# Crystals of two elements: Fermi velocity, Young's modulus and bulk modulus

The following values of Fermi velocity, Young's modulus and bulk modulus were calculated for 9 crystals of two elements with LDA, using the unnamed plane-wave code.

```
crystal	structure	mean Fermi velocity (×10⁵ m/s)	Young's modulus (GPa)	bulk modulus (GPa)
WN	NiAs type	8.329	667.2	432.0
TaN	NiAs type	4.933	567.1	372.4
WMo	Cmme	7.484	375.0	312.6
NbPt3	Cu3Au type	2.615	256.0	295.2
TaC	P6_3/mmc	6.622	288.2	281.8
AuPt	R-3m	6.445	153.4	248.9
AuPt	WC type	7.342	161.8	244.8
ThPt3	Cu3Au type	2.018	153.9	213.5
LaH2	fluorite	5.078	84.1	69.7
```

At 432.0 GPa, the bulk modulus of WN is the highest in the set. That of LaH2, 69.7 GPa, is the lowest. As a rule, though with exceptions, the crystals with a higher Young's modulus also have a higher bulk modulus. The tendency does not hold for TaC and NbPt3. Although TaC has the higher Young's modulus, 288.2 GPa compared with 256.0 GPa, its bulk modulus of 281.8 GPa is lower than the 295.2 GPa of NbPt3.